Distance to the site's neighbours and change in volume per atom for a set of gold-doped crystals

This table holds the distance to the site's neighbours and change in volume per atom that I calculated for 14 gold-doped crystals. The calculations were done with SevenNet-0 in SevenNet 0.13.0.

\begin{tabular}{lrrrr}
\hline
crystal & crystal structure & defect & mean distance to neighbours (Å) & change in volume (\%) \\
\hline
HfRu & Cmmm & Au-doped, −2\% biaxial strain in the (110) plane, cell of 32 atoms & 3.04 & 1.1 \\
ScAl & CsCl type & Au-doped, cell of 32 atoms & 2.91 & -0.1 \\
Zr5CuPb3 & P6\_3/mcm & Au-doped, cell of 36 atoms & 2.85 & 0.9 \\
Cu2Pt & P-3m1 & Au-doped, cell of 27 atoms & 2.73 & 0.5 \\
FePd & R-3m & Au-doped, cell of 32 atoms & 2.72 & 0.4 \\
Al4CuRh & I422 & Au-doped, cell of 24 atoms & 2.69 & 1.5 \\
Al2NiRu & Heusler & Au-doped, cell of 32 atoms & 2.66 & 1.6 \\
MnPt5P & P4/mmm & Au-doped, cell of 28 atoms & 2.62 & 0.7 \\
MgCdSn2O6 & R3 & Au-doped, cell of 40 atoms & 2.52 & 2.3 \\
CdS & wurtzite & Au-doped, −0.8\% biaxial strain in the (0001) plane, cell of 36 atoms & 2.45 & -0.4 \\
NiCO3 & R-3c & Au-doped, cell of 40 atoms & 2.24 & 2.3 \\
Al2O3 & R-3c & Au-doped, cell of 40 atoms & 2.20 & 2.7 \\
AlCuO2 & R-3m & Au-doped, cell of 28 atoms & 2.17 & 5.4 \\
Si2N2O & Cmc2\_1 & Au-doped, cell of 40 atoms & 2.02 & 2.4 \\
\hline
\end{tabular}

The largest distance to the site's neighbours in the table belongs to Au-doped HfRu (3.04 Å), the smallest to Au-doped Si2N2O (2.02 Å). As a rule, the change in volume per atom is smaller where the distance to the site's neighbours is larger, though not in every case.

This does not hold for Au-doped HfRu and Au-doped CdS. Although Au-doped HfRu has the larger distance to the site's neighbours (3.04 Å against 2.45 Å), its change in volume per atom of 1.1 % is larger than that of Au-doped CdS, -0.4 %. The 5 crystals that contain oxygen have a mean distance to the site's neighbours of 2.23 Å. The others have a mean of 2.74 Å. Although the distance to the site's neighbours of Au-doped Al2O3 (2.20 Å) is close to that of Au-doped AlCuO2 (2.17 Å), their changes in volume per atom differ clearly, at 2.7 % and 5.4 %.